Table of shear modulus, minimum optical phonon frequency and bulk modulus for crystals that contain gallium

The table below lists the shear modulus, minimum optical phonon frequency and bulk modulus of 15 crystals that contain gallium. All values were calculated with PET-OMAD-S in UPET.

| crystal | shear modulus (GPa) | min. optical phonon at Γ (cm⁻¹) | bulk modulus (GPa) |
|---|---|---|---|
| GaIn4Sb5 (R3m) | 21 | 25.86 | 42.0 |
| Ga6Sb5As (Cm) | 28 | 40.40 | 50.0 |
| GaInSb2 (R3m) | 23 | 37.82 | 43.7 |
| Al3GaO6 (Cm) | 94 | 156.65 | 179.1 |
| GaAl3As4 (Pm) | 35 | 55.09 | 68.7 |
| AlGa4As2P3 (Cm) | 42 | 67.32 | 73.0 |
| Ga3As2P (I-4m2) | 38 | 66.42 | 68.4 |
| Zr2GaBi (Amm2) | 36 | 52.26 | 99.7 |
| GaIn4BP6 (Cm) | 37 | 48.52 | 74.1 |
| Ga3B2Sb2P3 (R3m) | 40 | 34.55 | 83.4 |
| Ga5In2Sb5P2 (Cm) | 26 | 31.87 | 50.6 |
| Ga3SbAs2 (P3m1) | 34 | 46.78 | 56.5 |
| Zn3GaN (Pm-3m) | 11 | −73.05 | 97.8 |
| Ga3BiAs2 (I-4m2) | 29 | 46.93 | 54.6 |
| Ga2InBiAs2 (P3m1) | 24 | 32.45 | 50.1 |

Crystals with a higher shear modulus tend to have a higher minimum optical phonon frequency as well. The tendency does not hold for Ga3B2Sb2P3 compared with GaAl3As4. With 40 GPa its shear modulus is higher than the 35 GPa of GaAl3As4, while its minimum optical phonon frequency of 34.55 cm⁻¹ is lower than 55.09 cm⁻¹. The highest shear modulus in this set belongs to Al3GaO6 (94 GPa) and the lowest to Zn3GaN (11 GPa). By convention, the table gives imaginary phonon frequencies as negative values. A structure with an imaginary frequency is not stable in the form in which it was computed.